### Calculated lattice parameter c, volume per atom and lattice parameter b of crystals of space group Pnma that contain bromine

Each row is one of 6 crystals of space group Pnma that contain bromine. The columns give the lattice parameter c, volume per atom and lattice parameter b. These were calculated in UPET 0.3.1 with PET-OMat-S+D3(BJ).

```
crystal    c (Å)  volume per atom (Å³)  b (Å)
SbBrO     9.2527                  21.0   3.87
BiSeBr   10.4288                  29.3   4.11
BaBr2     9.9624                  34.1   4.98
SbSBr     9.7371                  26.1   3.94
SbSeBr   10.2582                  28.3   4.01
BiSBr     9.7269                  26.8   4.06
```

The lattice parameter b and the volume per atom tend to rise together. A larger lattice parameter b mostly goes with a larger volume per atom. The tendency does not hold for BiSBr and SbSeBr. The lattice parameter b of BiSBr is larger (4.06 Å, against 4.01 Å for SbSeBr). Its volume per atom is smaller (26.8 Å³, against 28.3 Å³). Among the crystals, 3 contain antimony. On average, their lattice parameter b is 3.94 Å. The remaining crystals average 4.38 Å. The lattice parameter b ranges from 3.87 Å for SbBrO to 4.98 Å for BaBr2.